### Values of distance to the site's neighbours, density of states near the Fermi level and change in volume per atom in point defects in crystals that contain palladium

The distance to the site's neighbours, density of states near the Fermi level and change in volume per atom of 14 point defects in crystals that contain palladium are given in the table. All of them were obtained from calculations with r2SCAN in VASP 6.6.1.

<table>
<tr><th>crystal</th><th>crystal structure</th><th>defect</th><th>mean distance to neighbours (Å)</th><th>DOS within 0.4 eV of the Fermi level (states/eV per atom)</th><th>change in volume (%)</th></tr>
<tr><td>PdPt3Si2Ge2</td><td>Pm</td><td>25% Al</td><td>2.659</td><td>0.230</td><td>-1.0</td></tr>
<tr><td>Ni2Pd4Ge3</td><td>Amm2</td><td>6.25% Li</td><td>2.538</td><td>0.247</td><td>-0.6</td></tr>
<tr><td>Pd2As</td><td>P-62m</td><td>P-doped, cell of 27 atoms</td><td>2.603</td><td>0.502</td><td>-0.6</td></tr>
<tr><td>LiPd2Ge</td><td>Heusler</td><td>25% Al</td><td>2.602</td><td>0.427</td><td>-0.5</td></tr>
<tr><td>TaPd3</td><td>I4/mmm</td><td>Nb-doped, cell of 36 atoms</td><td>2.789</td><td>0.383</td><td>0.0</td></tr>
<tr><td>CaPd2Ge2</td><td>I4/mmm</td><td>As-doped, cell of 25 atoms</td><td>2.542</td><td>0.488</td><td>0.0</td></tr>
<tr><td>Pd</td><td>fcc</td><td>1.85% Ta</td><td>2.733</td><td>1.594</td><td>0.1</td></tr>
<tr><td>Pd4S</td><td>P-42_1c</td><td>Se-doped, cell of 40 atoms</td><td>2.488</td><td>0.559</td><td>0.8</td></tr>
<tr><td>Ti3Pd5</td><td>P4/mmm</td><td>Hf-doped, cell of 32 atoms</td><td>2.954</td><td>0.668</td><td>1.0</td></tr>
<tr><td>Pd2SiGe</td><td>Pmn2_1</td><td>25% In</td><td>2.771</td><td>0.252</td><td>2.3</td></tr>
<tr><td>PdTe</td><td>NiAs type</td><td>6.25% Bi</td><td>3.050</td><td>0.523</td><td>3.6</td></tr>
<tr><td>MgPd3</td><td>Cu3Au type</td><td>25% Ce</td><td>2.853</td><td>0.669</td><td>3.9</td></tr>
<tr><td>Ga3Pd7</td><td>C2/m</td><td>14.3% In</td><td>2.888</td><td>0.351</td><td>4.0</td></tr>
<tr><td>TiPdPt2Si4</td><td>Pm</td><td>25% Sb</td><td>2.793</td><td>0.523</td><td>9.6</td></tr>
</table>

The change in volume per atom ranges from -1.0 % for PdPt3Si2Ge2 with 25% Al up to 9.6 % for TiPdPt2Si4 with 25% Sb. There is a tendency for a larger change in volume per atom to go with a larger distance to the site's neighbours. It is a tendency, not a strict rule. The tendency does not hold for Se-doped Pd4S and PdPt3Si2Ge2 with 25% Al. Although Se-doped Pd4S has a larger change in volume per atom (0.8 % against -1.0 %), its distance to the site's neighbours (2.488 Å) is smaller than that of PdPt3Si2Ge2 with 25% Al (2.659 Å). The same kind of exception shows up for TiPdPt2Si4 with 25% Sb and Hf-doped Ti3Pd5. Going by change in volume per atom, TiPdPt2Si4 with 25% Sb is ahead with 9.6 % to 1.0 %, and still its distance to the site's neighbours of 2.793 Å is smaller than the 2.954 Å we get for Hf-doped Ti3Pd5. If you separate out the 3 crystals that contain silicon, their mean change in volume per atom is 3.6 %, compared with 1.1 % for the rest.